**Overview of density, mean nearest-neighbour distance and band gap for crystals of space group I-42m**

This page gives calculated density, mean nearest-neighbour distance and band gap for 12 crystals of space group I-42m. The calculations were done in SIESTA at the LDA level. The mean atomic mass is simply derived from the formula, so it does not depend on the calculations. Measured volumes are usually slightly larger than those from LDA, so the calculated densities are slightly too high.

<table>
<tr><th>crystal</th><th>density (g/cm³)</th><th>mean atomic mass (u)</th><th>mean nearest-neighbour distance (Å)</th><th>band gap (eV)</th></tr>
<tr><td>CdAu2SiTe4</td><td>7.345</td><td>130.60</td><td>2.62</td><td>0.00</td></tr>
<tr><td>In4GeP2Te</td><td>5.332</td><td>90.18</td><td>2.60</td><td>0.00</td></tr>
<tr><td>In4SbAsP2</td><td>5.352</td><td>89.74</td><td>2.60</td><td>0.00</td></tr>
<tr><td>Cu3SbTe4</td><td>6.287</td><td>102.85</td><td>2.57</td><td>0.00</td></tr>
<tr><td>Cu2ZnSnSe4</td><td>5.756</td><td>78.38</td><td>2.42</td><td>0.00</td></tr>
<tr><td>Ga4SbAsP2</td><td>4.977</td><td>67.19</td><td>2.42</td><td>0.64</td></tr>
<tr><td>Cu3SbSe4</td><td>5.860</td><td>78.54</td><td>2.41</td><td>0.00</td></tr>
<tr><td>Ga4As3P</td><td>5.107</td><td>66.83</td><td>2.39</td><td>0.85</td></tr>
<tr><td>Cu3SbS4</td><td>4.877</td><td>55.08</td><td>2.28</td><td>0.00</td></tr>
<tr><td>KYNb2O6</td><td>5.616</td><td>40.98</td><td>2.10</td><td>0.00</td></tr>
<tr><td>CaTi2PbO6</td><td>6.432</td><td>43.90</td><td>2.05</td><td>1.86</td></tr>
<tr><td>TiSn3O8</td><td>6.807</td><td>44.33</td><td>1.98</td><td>1.80</td></tr>
</table>

In this table the mean atomic mass and the density do not seem to be related in any clear way. In the series Cu3SbS4 4.877 g/cm³, Cu3SbSe4 5.860 g/cm³, Cu3SbTe4 6.287 g/cm³, only one element changes, moving down a group, and the density goes up every time.

Crystals that contain phosphorus (4 of them) have a mean density of 5.192 g/cm³, compared with 6.123 g/cm³ for the others. The density ranges from 4.877 g/cm³ for Cu3SbS4 up to 7.345 g/cm³ for CdAu2SiTe4.